The following table gives calculated values for the effective hole mass, band gap, density and mean nearest-neighbour distance of 14 crystals of space group C2/m that contain nitrogen. The calculations were carried out in CP2K with LDA.

```
crystal     hole mass (mₑ)  band gap (eV)  density (g/cm³)  mean nearest-neighbour distance (Å)
Bi4BrNO4              0.84           0.36              9.3                                 2.32
SiGe4SnN8             0.80           1.87              6.6                                 1.91
Y5InN6                0.46           0.73              6.5                                 2.36
Y6ScInN8              0.54           0.38              6.3                                 2.35
Y2ScGaN4              0.50           0.42              6.0                                 2.23
YAl2GaN4              0.47           1.72              5.6                                 2.04
Sc2Al2InN5            0.53           1.08              5.4                                 2.10
Sc6GaInN8             0.33           0.49              5.4                                 2.17
YAlN2                 0.39           0.67              5.3                                 2.14
Sc5InN6               0.47           0.59              5.3                                 2.18
Sc2AlGaN4             0.63           1.03              5.2                                 2.10
Sc6AlInN8             0.34           0.43              5.0                                 2.15
FeTe2C2N2             1.83           0.56              4.9                                 1.51
AlPN2                 0.96           1.12              3.0                                 1.70
```

Among these crystals, the mean nearest-neighbour distance is largest for Y5InN6 and smallest for FeTe2C2N2, with values of 2.36 Å and 1.51 Å respectively. There is a general tendency for the band gap to be smaller where the mean nearest-neighbour distance is larger. The tendency does not hold for every pair. Compare Y5InN6 and Sc6AlInN8: Y5InN6 has the larger mean nearest-neighbour distance (2.36 Å against 2.15 Å), while its band gap is larger (0.73 eV against 0.43 eV). One more exception can be observed. Here Sc2Al2InN5 shows a larger mean nearest-neighbour distance than FeTe2C2N2, with 2.10 Å against 1.51 Å, while the band gap of Sc2Al2InN5 (1.08 eV) is larger than that of FeTe2C2N2 (0.56 eV).

As a rule, the band gaps obtained with LDA fall below the measured ones. These results do not settle whether each crystal can be made in practice. Some of the crystals considered here exist only on paper.